Calculated density of states near the Fermi level, surface energy and mean nearest-neighbour distance of films that contain nitrogen

The table below lists the density of states near the Fermi level, surface energy and mean nearest-neighbour distance of 13 films that contain nitrogen, all calculated with PBE in Quantum ESPRESSO.

| crystal | crystal structure | film | DOS within 0.2 eV of the Fermi level (states/eV per atom) | surface energy (J/m²) | mean nearest-neighbour distance (Å) |
|---|---|---|---|---|---|
| HfTi2CN2(110) | I4/mmm | 6.6 Å | 0.291 | 1.202 | 2.1022 |
| Ta2NbN3(10-10) | P-62m | 13.3 Å | 0.383 | 3.109 | 2.1799 |
| Zr2HfTi2N5(110) | I4/mmm | 6.7 Å | 0.397 | 1.274 | 2.1486 |
| Hf2TiN3(001) | Immm | 9.4 Å | 0.545 | 2.732 | 2.1515 |
| TiN(001) | rock salt | 4.3 Å | 0.578 | 1.345 | 2.0497 |
| Nb5VN3(010) | Cm | 18.2 Å | 0.631 | 2.679 | 2.0842 |
| TaWN2(100) | Imm2 | 5.8 Å | 0.640 | 2.328 | 2.1056 |
| RuMoN2(100) | Pnnm | 9.9 Å | 0.660 | 0.956 | 2.0177 |
| Zr3MoN4(11-20) | P-6m2 | 4.7 Å | 0.674 | 1.826 | 2.0750 |
| ZrMoN2(11-20) | P-6m2 | 7.5 Å | 0.730 | 1.511 | 2.1098 |
| TiNbN2(11-20) | P-6m2 | 7.4 Å | 0.755 | 2.604 | 2.0546 |
| Ti2CN(10-10) | R-3m | 4.4 Å | 0.768 | 3.711 | 1.9673 |
| VWN2(100) | Imm2 | 4.2 Å | 0.921 | 2.761 | 2.0217 |

Broadly speaking, the crystals with a larger mean nearest-neighbour distance are those with a lower density of states near the Fermi level, though the link is a tendency rather than a rule. A case that runs against it is ZrMoN2(11-20), whose mean nearest-neighbour distance of 2.1098 Å exceeds the 2.0497 Å of TiN(001), while its density of states near the Fermi level of 0.730 states/eV per atom is higher than the value for TiN(001), 0.578 states/eV per atom. The mean nearest-neighbour distance ranges from 1.9673 Å for Ti2CN(10-10) up to 2.1799 Å for Ta2NbN3(10-10). Although the mean nearest-neighbour distance of RuMoN2(100) (2.0177 Å) is close to that of VWN2(100) (2.0217 Å), the two crystals differ clearly in density of states near the Fermi level, with 0.660 states/eV per atom and 0.921 states/eV per atom.